A data brief on crystals of space group P-6m2 that contain bismuth: mean nearest-neighbour distance, elastic constant C44 and formation energy

For 10 crystals of space group P-6m2 that contain bismuth, the mean nearest-neighbour distance, elastic constant C44 and formation energy were calculated with PET-OMat-S, using UPET, and are listed in the table.

\begin{tabular}{lrrr}
\hline
crystal & mean nearest-neighbour distance (Å) & C44 (GPa) & formation energy (eV/atom) \\
\hline
AgAu2Bi & 2.8090 & 19.4 & 0.0540 \\
Mn6SnBi & 2.4545 & 72.5 & 0.2092 \\
Fe12SnPbBi2 & 2.5543 & 51.0 & 0.2568 \\
K3Li3Bi2 & 3.2529 & 2.7 & -0.2739 \\
K3In3Bi2 & 3.3678 & 3.9 & -0.1166 \\
Ba3BiP & 3.2270 & 5.7 & -0.7718 \\
Mn6GaBi & 2.5463 & 39.8 & 0.2218 \\
InPd4Bi & 2.7338 & 7.8 & -0.3413 \\
GaCu6Bi & 2.5909 & 43.5 & 0.0992 \\
V6BiSb & 2.5821 & 8.5 & 0.0465 \\
\hline
\end{tabular}

Of all entries, K3Li3Bi2 shows the lowest elastic constant C44, 2.7 GPa, while Mn6SnBi shows the highest, 72.5 GPa. In most cases, a crystal whose elastic constant C44 is higher has a smaller mean nearest-neighbour distance. Compare AgAu2Bi with InPd4Bi: the elastic constant C44 is 19.4 GPa for AgAu2Bi and 7.8 GPa for InPd4Bi, so AgAu2Bi has the higher elastic constant C44. Its mean nearest-neighbour distance, however, is larger, 2.8090 Å against 2.7338 Å.